Calculated band gaps of crystals that contain oxygen

Below are calculated values of band gaps for 8 crystals that contain oxygen. The calculations used PBEsol in FLEUR. The mean atomic mass is not a calculated result. It follows from the formula.

| crystal | band gap (eV) | mean atomic mass (u) |
|---|---|---|
| BaTi2SnO6 (P4/mmm) | 1.4 | 45 |
| TiRuBi2O6 (R3) | 0.3 | 66 |
| Ba2NbFeO6 (P4/mmm) | 0.0 | 52 |
| Cu3AgO2 (Cmce) | 0.5 | 55 |
| HfTiPb2O6 (R3m) | 2.6 | 74 |
| HfTiGe2O6 (P4/mmm) | 1.2 | 47 |
| La2TiFeO6 (R-3) | 0.0 | 48 |
| LaTiAlPbO6 (F-43m) | 2.6 | 52 |

The mean atomic mass and the band gap show no clear relation in this table.

Whether each of these crystals can be made is not shown by the calculations. Some are known only in theory.